Computed distance to the site's neighbours and maximum atomic spin moment of selected point defects in crystals that contain magnesium

Listed are 12 point defects in crystals that contain magnesium with their distance to the site's neighbours and maximum atomic spin moment, as calculated by PBEsol in the unnamed plane-wave code.

```
crystal     crystal structure                      defect  mean distance to neighbours (Å)  max. spin moment of an atom (μB)
La2MgCoO6                 R-3  Rh-doped, cell of 40 atoms                            1.953                             0.675
MgZnO2                   P3m1                    11.1% Mn                            2.029                             3.834
Mg2SiO4                 P-3m1                      25% In                            2.031                             0.226
Mg3Ni20B6               Fm-3m  Co-doped, cell of 29 atoms                            2.067                             1.056
Mg2GeO4                spinel  Bi-doped, cell of 56 atoms                            2.095                             0.169
MgGeN2                 Pna2_1  In-doped, cell of 32 atoms                            2.106                             0.133
Mg2ZnCd3O6                 Cm  Ag-doped, cell of 24 atoms                            2.177                             0.248
Mg2C             antifluorite  Co-doped, cell of 48 atoms                            2.289                             1.940
MgS                    P6_3mc   P-doped, cell of 48 atoms                            2.524                             0.358
MgGeP2                  I-42d  Sn-doped, cell of 32 atoms                            2.701                             0.208
MgTe                      R3m  Bi-doped, cell of 42 atoms                            2.872                             0.283
CeMgPd                  P-62m                    11.1% Sr                            3.275                             0.684
```

No consistent tendency linking the distance to the site's neighbours to the maximum atomic spin moment is observed in the table.